**Films that contain copper: surface energy and mean nearest-neighbour distance**

Here we compare 14 films that contain copper by their surface energy and mean nearest-neighbour distance. All values come from calculations with PBEsol in GPAW.

```
crystal         crystal structure    film  surface energy (J/m²)  mean nearest-neighbour distance (Å)
MgAl2Cu(010)                 Cmcm  13.8 Å                  1.201                                 2.53
LuCuS2(11-20)                P3m1   5.7 Å                  0.863                                 2.32
InCuO2(10-10)                R-3m   5.7 Å                  1.349                                 1.87
CdCuS2(11-20)                P3m1   7.6 Å                  0.384                                 2.28
AlCuTe2(110)                I-42d   6.4 Å                  0.370                                 2.55
CuI(110)              zinc blende  10.6 Å                  0.162                                 2.54
CuAu(110)                  P4/mmm   4.0 Å                  1.387                                 2.61
CuPd3(100)                 I4/mmm   5.7 Å                  1.904                                 2.64
In4CuAu(100)                 I422  10.2 Å                  0.747                                 2.73
Cu3Ag(111)             Cu3Au type   4.3 Å                  1.357                                 2.54
CoCu(10-10)             NiAs type   8.5 Å                  2.067                                 2.41
Cu2AsCl(11-20)               P3m1   6.6 Å                  0.092                                 2.29
Al3Cu(010)                   C2/m   5.6 Å                  1.151                                 2.59
CuAuSn2(11-20)              P-3m1   8.5 Å                  0.887                                 2.65
```

The data give no clear link between the surface energy and the mean nearest-neighbour distance. A similar mean nearest-neighbour distance, 2.53 Å for MgAl2Cu(010) and 2.54 Å for CuI(110), does not bring a similar surface energy. The values are 1.201 J/m² and 0.162 J/m².